# Calculated maximum atomic spin moments of crystals of four elements

This section reports maximum atomic spin moments of 11 crystals of four elements, computed with WC in Quantum ESPRESSO. The input structures were relaxed with PBE prior to this work. The column of mean atomic mass is included for reference and is determined by composition alone.

| crystal | mean atomic mass (u) | max. spin moment of an atom (μB) |
|---|---|---|
| Ti2NbSnO8 (Imm2) | 36.28 | 0.0 |
| CaLiTiH6 (F-43m) | 11.21 | 0.5 |
| LaY2TiO6 (P3m1) | 46.06 | 0.7 |
| ZrHf2VO8 (Pmm2) | 52.26 | 0.9 |
| TiNbV2O8 (Cmm2) | 30.89 | 1.1 |
| V2WMoO8 (P1) | 42.47 | 1.3 |
| CaNiSi2O6 (C2/c) | 25.09 | 1.6 |
| HfCr2AlN4 (P2/m) | 45.69 | 2.1 |
| Mn2ZnAl4Ni (Pmmm) | 42.73 | 2.4 |
| MnFe2CoNi8 (Pmm2) | 57.93 | 3.2 |
| Li2V3MnO8 (R3m) | 24.97 | 3.6 |

Li2V3MnO8 has the largest maximum atomic spin moment in this set (3.6 μB). The smallest value is that of Ti2NbSnO8 (0.0 μB). No clear dependence of the maximum atomic spin moment on the mean atomic mass can be read from the table. The mean maximum atomic spin moment is 3.1 μB over the 3 crystals that contain manganese and 1.0 μB over all other entries. CaNiSi2O6 (mean atomic mass 25.09 u) and Li2V3MnO8 (mean atomic mass 24.97 u) are nearly matched in mean atomic mass. Their maximum atomic spin moments, 1.6 μB and 3.6 μB, are not.